Debye temperature, formation energy and elastic constant C11 of crystals that contain selenium

Each row of the table is one of 11 crystals that contain selenium, and the columns give the Debye temperature, formation energy and elastic constant C11. All values come from calculations with PBEsol, run in the unnamed plane-wave code.

\begin{tabular}{lrrrr}
\hline
crystal & structure & elastic Debye temperature (K) & formation energy (eV/atom) & C11 (GPa) \\
\hline
Cd5TeSeS3 & R3m & 191.04 & -0.548 & 76 \\
Cr2CdSe4 & spinel & 252.51 & -0.504 & 99 \\
Ni3SeO6 & R3 & 574.22 & -0.665 & 329 \\
BeCd5Se3S3 & P3m1 & 213.68 & -0.605 & 81 \\
ZnCd3Se4 & P-43m & 200.66 & -0.585 & 69 \\
Cd5Te2Se2S & R3m & 174.40 & -0.480 & 71 \\
ZnPbSeS & P4/mmm & 240.37 & -0.296 & 92 \\
LiInCo4Se8 & F-43m & 285.13 & -0.438 & 109 \\
NaAsSe2 & R-3m & 282.86 & -0.522 & 96 \\
CuSe & zinc blende & 166.95 & -0.105 & 89 \\
ZnCu2GeSe4 & I-4 & 274.48 & -0.340 & 94 \\
\hline
\end{tabular}

The elastic constant C11 and the Debye temperature tend to go together in this table: a higher elastic constant C11 usually comes with a higher Debye temperature. Compare CuSe with ZnCd3Se4. Although CuSe has the higher elastic constant C11 (89 GPa, against 69 GPa for ZnCd3Se4), its Debye temperature of 166.95 K is lower than the 200.66 K of ZnCd3Se4.